Crystals that contain platinum: formation energy and net spin moment per atom

I calculated the formation energy and net spin moment per atom of 18 crystals that contain platinum with PBE, using GPAW, and the values are collected in the table below. The column with the mean atomic mass is taken from the formula, not from the calculations.

| crystal | structure | formation energy (eV/atom) | mean atomic mass (u) | net moment per atom (μB) |
|---|---|---|---|---|
| MnPdPtRu | Pmmm | −0.0435 | 114 | 0.7 |
| Ni2PdPt | Pmmm | −0.0312 | 105 | 0.5 |
| Fe3Pt2 | P4/mmm | −0.1602 | 112 | 1.8 |
| CePtSi2 | Cmcm | −0.9701 | 98 | 0.1 |
| Fe3Pt2 | Immm | −0.1485 | 112 | 1.8 |
| Fe3Pd3Pt2 | P-4m2 | −0.1238 | 110 | 1.3 |
| NiAuPdPt | Cm | 0.0739 | 139 | 0.3 |
| FePtB | Cm | −0.0911 | 87 | 0.8 |
| FeCo2Pt3 | C2/m | −0.1325 | 126 | 1.3 |
| MnFePt6 | P4/mmm | −0.2656 | 160 | 1.1 |
| MnFe2Pt9 | P4/mmm | −0.2432 | 160 | 1.1 |
| FeNiPdPt | Pmm2 | −0.1259 | 104 | 1.1 |
| V2NiPt3Si2 | Pm | −0.4656 | 100 | 0.1 |
| MnAlPtSn | F-43m | −0.0176 | 99 | 0.9 |
| Fe3Ni4Pd4Pt | Pmm2 | −0.0949 | 85 | 1.1 |
| Fe3Pt | Cu3Au type | −0.0652 | 91 | 2.1 |
| Al2CoPt | P4/mmm | −0.7331 | 77 | 0.2 |
| MnCoPdPt | Pmm2 | −0.1433 | 104 | 0.0 |

NiAuPdPt comes out on top in formation energy at 0.0739 eV/atom, while CePtSi2 sits at the bottom with −0.9701 eV/atom. In this table, formation energy does not follow net spin moment per atom in any consistent direction. Whether all these crystals can be made is not something these calculations reveal, and some of them exist only on paper.